# Calculated density of states near the Fermi level and Fermi velocity for elemental crystals

The table lists density of states near the Fermi level and Fermi velocity for 16 elemental crystals, calculated at the LDA+SOC level with FLEUR. Structures used here come from an earlier relaxation with PBEsol.

<table>
<tr><th>crystal</th><th>structure</th><th>DOS within 0.2 eV of the Fermi level (states/eV per atom)</th><th>mean Fermi velocity (×10⁵ m/s)</th></tr>
<tr><td>Te</td><td>Pm-3m</td><td>0.57</td><td>14.47</td></tr>
<tr><td>Ru</td><td>hcp</td><td>0.80</td><td>6.56</td></tr>
<tr><td>Os</td><td>hcp</td><td>0.61</td><td>7.62</td></tr>
<tr><td>In</td><td>fcc</td><td>0.42</td><td>15.04</td></tr>
<tr><td>Nb</td><td>bcc</td><td>1.49</td><td>5.69</td></tr>
<tr><td>Al</td><td>fcc</td><td>0.41</td><td>14.16</td></tr>
<tr><td>Pd</td><td>P6_3/mmc</td><td>2.12</td><td>2.29</td></tr>
<tr><td>Tl</td><td>fcc</td><td>0.56</td><td>10.76</td></tr>
<tr><td>Au</td><td>P6_3/mmc</td><td>0.30</td><td>12.33</td></tr>
<tr><td>W</td><td>bcc</td><td>0.45</td><td>7.97</td></tr>
<tr><td>Mo</td><td>bcc</td><td>0.62</td><td>8.02</td></tr>
<tr><td>Cu</td><td>hcp</td><td>0.33</td><td>9.58</td></tr>
<tr><td>In</td><td>I4/mmm</td><td>0.43</td><td>14.88</td></tr>
<tr><td>Ag</td><td>P6_3/mmc</td><td>0.27</td><td>13.62</td></tr>
<tr><td>Pb</td><td>fcc</td><td>0.51</td><td>13.32</td></tr>
<tr><td>Ta</td><td>bcc</td><td>1.38</td><td>5.93</td></tr>
</table>

The densities of states near the Fermi level span 0.27 states/eV per atom (Ag) to 2.12 states/eV per atom (Pd). Crystals with a higher density of states near the Fermi level mostly have a lower Fermi velocity, though not without exception.

Compare Te with Cu: the density of states near the Fermi level is 0.57 states/eV per atom against 0.33 states/eV per atom, while the Fermi velocity is 14.47 ×10⁵ m/s against 9.58 ×10⁵ m/s, so the Fermi velocity of Te is higher despite its higher density of states near the Fermi level. In (fcc) is also an exception: its density of states near the Fermi level of 0.42 states/eV per atom is higher than the 0.27 states/eV per atom of Ag, yet its Fermi velocity of 15.04 ×10⁵ m/s is higher than that of Ag (13.62 ×10⁵ m/s).